Below are 11 crystals that contain selenium. Their formation energy and volume per atom were computed at the PBEsol level with GPAW. The mean atomic masses require no calculation. They are taken from the formulas.

\begin{tabular}{lrrr}
\hline
crystal & formation energy (eV/atom) & volume per atom (Å³) & mean atomic mass (u) \\
\hline
ZnCu2GeSe4 (Ama2) & -0.34 & 21.5 & 73 \\
SbAs3Te3Se3 (Cm) & -0.08 & 25.8 & 97 \\
Sn4TeSe2S (Pmmm) & -0.39 & 26.6 & 99 \\
MnCdSeS (R3m) & -0.38 & 19.4 & 70 \\
Zr3TeSe3S2 (R3) & -1.35 & 25.0 & 78 \\
Sn4Pb2Se3S3 (P2/m) & -0.47 & 25.6 & 102 \\
PdSe (P4\_2/m) & -0.32 & 19.5 & 93 \\
Li2NbBiSe6 (R-3) & -0.50 & 22.2 & 79 \\
Zn2SeS (P6\_3mc) & -0.74 & 20.7 & 60 \\
Ga5CuSe8 (F-43m) & -0.46 & 21.5 & 75 \\
GeBi2Te2Se2 (I-4m2) & -0.10 & 30.1 & 129 \\
\hline
\end{tabular}

Look at the column for the volume per atom. Its largest entry, 30.1 Å³, is that of GeBi2Te2Se2. Its smallest entry, 19.4 Å³, is that of MnCdSeS. There is a general trend between the mean atomic mass and the volume per atom. It is not strict, but a higher mean atomic mass mostly means a larger volume per atom. An example against the trend is PdSe compared with ZnCu2GeSe4. With 93 u against 73 u, PdSe has the higher mean atomic mass. Its volume per atom, however, is smaller: 19.5 Å³ against 21.5 Å³. Some crystals here contain tellurium, namely 4 of them. Their volume per atom averages 26.9 Å³. The rest average 21.5 Å³.